Grüneisen parameter, longitudinal speed of sound and Poisson's ratio: crystals of space group P4/mmm

Here are 15 crystals of space group P4/mmm. The Grüneisen parameter, longitudinal speed of sound and Poisson's ratio in each row come from PBEsol calculations run in VASP 6.6.1.

| crystal | Grüneisen parameter at 300 K | longitudinal speed of sound (km/s) | Poisson's ratio |
|---|---|---|---|
| ZnNiAu2 | 2.64 | 4.02 | 0.363 |
| Ag2BrCl | 2.58 | 3.25 | 0.418 |
| PtIr | 2.56 | 4.88 | 0.317 |
| PtRu | 2.54 | 5.59 | 0.276 |
| BaPbF4 | 2.52 | 3.99 | 0.341 |
| TaNbNi2 | 2.05 | 4.96 | 0.386 |
| Al3Cu2Ru | 1.98 | 6.41 | 0.268 |
| SrAgO2 | 1.87 | 5.23 | 0.285 |
| LaYS2 | 1.81 | 5.36 | 0.299 |
| La2PTe | 1.73 | 4.47 | 0.273 |
| La2SbP | 1.69 | 4.41 | 0.261 |
| NbW3 | 1.60 | 5.27 | 0.304 |
| La2PSe | 1.55 | 4.82 | 0.265 |
| K2HF | 1.52 | 4.55 | 0.238 |
| La2PS | 1.51 | 5.18 | 0.263 |

The Grüneisen parameter ranges from 1.51 for La2PS up to 2.64 for ZnNiAu2. Crystals with a higher Poisson's ratio mostly have a larger Grüneisen parameter too.

Compare NbW3 and Al3Cu2Ru. The Poisson's ratio of NbW3 is higher, 0.304 against 0.268, but its Grüneisen parameter is smaller: 1.60 against 1.98. A further exception is TaNbNi2 compared with PtIr. By Poisson's ratio, TaNbNi2 comes out ahead with 0.386 against 0.317. Its Grüneisen parameter is nonetheless smaller, 2.05 against 2.56. The Poisson's ratio of Al3Cu2Ru is 0.268, that of La2PS 0.263, close to each other. Yet the Grüneisen parameter is 1.98 for Al3Cu2Ru and 1.51 for La2PS. The Grüneisen parameter rises steadily down the group: La2PS 1.51, La2PSe 1.55, La2PTe 1.73.